### Crystals of space group R3m that contain selenium: band gaps

We consider 8 crystals of space group R3m that contain selenium. Their band gaps, given in the table, are results of PBE calculations carried out in VASP 6.6.1. The crystal structures used here had previously been relaxed with PBEsol. The mean atomic mass requires no calculation of the kind described above, since it is fixed by the formula.

```
crystal     band gap (eV)  mean atomic mass (u)
MnCdSeS             0.000                  69.6
BiSe3               0.000                 111.5
MnFeSeS             0.000                  55.5
CdCuSe2             0.000                  83.5
MgMnSeS             0.159                  47.6
SnPb4TeSe4          0.166                 139.1
Zn5Te2Se2S          0.448                  77.2
ZnCdTeSe            0.781                  96.1
```

For these crystals, knowing the mean atomic mass tells us little about the band gap. Band gaps calculated with PBE are usually smaller than measured ones.